Crystals of four elements: density of states near the Fermi level, mean nearest-neighbour distance and formation energy

This table lists the density of states near the Fermi level, mean nearest-neighbour distance and formation energy of 8 crystals of four elements, which I calculated with PBEsol in CP2K. The mean atomic mass follows from the chemical formula alone, so it is not a computed result.

| crystal | structure | DOS within 0.2 eV of the Fermi level (states/eV per atom) | mean nearest-neighbour distance (Å) | mean atomic mass (u) | formation energy (eV/atom) |
|---|---|---|---|---|---|
| BaIn2AgIr | I4mm | 0.6 | 2.856 | 133 | -0.1662 |
| TiRuBi2O6 | C2/m | 0.5 | 2.068 | 66 | -1.4130 |
| Ti2MoCN2 | P3m1 | 0.5 | 2.107 | 39 | -1.2502 |
| Nb4BCO2 | P-3m1 | 0.3 | 2.215 | 53 | -1.2285 |
| SnPbSbN | P3m1 | 0.3 | 2.448 | 115 | 0.1783 |
| PdPt2IrSi4 | Pm | 0.2 | 2.414 | 100 | -0.7247 |
| BaTaPO2 | P4/mmm | 0.2 | 2.326 | 76 | -2.0405 |
| InBSbN | R3m | 0.1 | 1.899 | 65 | 0.0963 |

The mean nearest-neighbour distance ranges from 1.899 Å for InBSbN up to 2.856 Å for BaIn2AgIr. Most crystals with a larger mean nearest-neighbour distance also come out with a higher mean atomic mass. Against this tendency, the mean atomic mass of Ti2MoCN2 (39 u) is lower than that of InBSbN (65 u), although Ti2MoCN2 has a larger mean nearest-neighbour distance (2.107 Å against 1.899 Å). Nb4BCO2 and TiRuBi2O6 also go against the tendency. Nb4BCO2 has the larger mean nearest-neighbour distance (2.215 Å against 2.068 Å), yet its mean atomic mass of 53 u is lower than that of TiRuBi2O6, which is 66 u.